The surface energy, mean nearest-neighbour distance and work function of films with (010) faces as calculated

Calculations with PBE in the unnamed code supply the surface energy, mean nearest-neighbour distance and work function of 11 films with (010) faces, and the table collects the results.

| crystal | crystal structure | film | surface energy (J/m²) | mean nearest-neighbour distance (Å) | work function (eV) |
|---|---|---|---|---|---|
| Hf2TiCN2(010) | Imm2 | 6.8 Å | 1.5 | 2.1771 | 2.77 |
| ZrWSi2(010) | Pmc2_1 | 10.0 Å | 1.9 | 2.5225 | 3.48 |
| Mg2PdPt(010) | C2/m | 6.0 Å | 1.0 | 2.6575 | 3.84 |
| HfTiMo2C4(010) | C2/m | 6.2 Å | 2.9 | 2.0631 | 3.90 |
| ZrTa3C4(010) | P2_1/m | 4.8 Å | 3.4 | 2.1786 | 3.95 |
| HfNbAl6(010) | C2/m | 3.9 Å | 1.8 | 2.6654 | 4.16 |
| TiAl2(010) | Cmmm | 12.2 Å | 1.6 | 2.7291 | 4.24 |
| WMoSi2Ge2(010) | Amm2 | 9.3 Å | 1.9 | 2.5566 | 4.32 |
| TiSi2(010) | Immm | 11.9 Å | 1.8 | 2.6269 | 4.35 |
| TiNbO4(010) | Cmmm | 13.6 Å | 0.4 | 1.9580 | 4.40 |
| GaInN2(010) | R-3m | 9.5 Å | 1.1 | 2.0416 | 4.70 |

TiAl2(010) stands out with a mean nearest-neighbour distance of 2.7291 Å, the largest in the table, while the mean nearest-neighbour distance of TiNbO4(010), at 1.9580 Å, is the smallest. Knowing the mean nearest-neighbour distance of a crystal in this table tells us little about its work function, since the two are not related in any evident way. Although HfTiMo2C4(010) and GaInN2(010) hardly differ in mean nearest-neighbour distance (2.0631 Å and 2.0416 Å), they are clearly apart in work function, the values being 3.90 eV for HfTiMo2C4(010) and 4.70 eV for GaInN2(010).